For 10 crystals with the spinel structure that contain oxygen, the table shows formation energy and lattice parameter a. These are results of LDA calculations run in VASP. The mean atomic mass comes from the formula, not from the calculations.

\begin{tabular}{lrrr}
\hline
crystal & mean atomic mass (u) & formation energy (eV/atom) & a (Å) \\
\hline
PdRh2O4 & 53.75 & -0.81 & 8.584 \\
CdCu2O4 & 43.36 & -0.83 & 8.487 \\
CdNi2O4 & 41.97 & -1.14 & 8.359 \\
Cd2PbO4 & 70.86 & -1.21 & 9.265 \\
ZnIn2O4 & 51.29 & -1.85 & 8.843 \\
CaCo2O4 & 31.71 & -1.94 & 8.304 \\
ZnGa2O4 & 38.40 & -2.16 & 8.267 \\
Mg2PbO4 & 45.69 & -2.30 & 8.652 \\
ZnAl2O4 & 26.19 & -3.05 & 8.025 \\
Sc2ZnO4 & 31.33 & -3.29 & 8.621 \\
\hline
\end{tabular}

The smallest lattice parameter a is that of ZnAl2O4, 8.025 Å. The largest is that of Cd2PbO4, 9.265 Å. Crystals with a higher mean atomic mass mostly have a larger lattice parameter a as well.

Not every pair follows the tendency. CdNi2O4 has a higher mean atomic mass than Sc2ZnO4 (41.97 u and 31.33 u), but its lattice parameter a is smaller (8.359 Å and 8.621 Å). A further exception is PdRh2O4 against Mg2PbO4. Its mean atomic mass is higher, 53.75 u to 45.69 u, but its lattice parameter a, 8.584 Å, is smaller than the 8.652 Å of Mg2PbO4. The lattice parameter a increases step by step in ZnAl2O4 8.025 Å, ZnGa2O4 8.267 Å, ZnIn2O4 8.843 Å, a series in which one element descends one group.